We now look at 16 point defects in crystals that contain nitrogen. Their maximum gap near the Fermi level and maximum atomic spin moment, as given below, come from mBJ calculations carried out in VASP 6.6.1. All structures had first been relaxed with r2SCAN, and the calculations were then done on those structures.

| crystal | crystal structure | defect | max. gap near the Fermi level (eV) | max. spin moment of an atom (μB) |
|---|---|---|---|---|
| B6PN5 | R3 | B vacancy (site 4 of 4), cell of 47 atoms | 4.0 | 0.48 |
| Si3N4 | P6_3/m | In-doped, cell of 28 atoms | 4.7 | 0.35 |
| Ti5SiN8 | I-4 | Al-doped, cell of 28 atoms | 1.6 | 0.09 |
| Mg3MoN4 | Pmn2_1 | Ag-doped, cell of 32 atoms | 2.3 | 0.26 |
| Si3Ge3N8 | R3 | Sb-doped, cell of 28 atoms | 1.7 | 0.23 |
| MgSnN2 | R3m | C-doped, cell of 28 atoms | 0.7 | 0.51 |
| Ge2SnN4 | P2_1/m | Al-doped, cell of 28 atoms | 1.2 | 0.56 |
| TiPN3 | Amm2 | V-doped, cell of 30 atoms | 1.5 | 0.81 |
| ScN | zinc blende | Pb-doped, cell of 32 atoms | 1.9 | 0.17 |
| BeSiN2 | Pna2_1 | Be-on-Si antisite, cell of 32 atoms | 4.7 | 0.56 |
| Si3Ge2SnN8 | C2 | Ga-doped, cell of 28 atoms | 1.8 | 0.56 |
| Al5GaN6 | R3 | 16.7% C | 2.1 | 0.34 |
| Si2Ge3SnN8 | Pm | Al-doped, cell of 28 atoms | 2.9 | 0.23 |
| AlN | wurtzite | Cd-doped, cell of 36 atoms | 4.0 | 0.20 |
| Al2PN | Cm | O-doped, cell of 36 atoms | 1.5 | 0.12 |
| Sn3N4 | Fd-3m | Ga-doped, cell of 28 atoms | 1.3 | 0.13 |

The maximum atomic spin moment ranges from 0.09 μB for Al-doped Ti5SiN8 up to 0.81 μB for V-doped TiPN3. We find no clear connection between the maximum gap near the Fermi level and the maximum atomic spin moment in these crystals.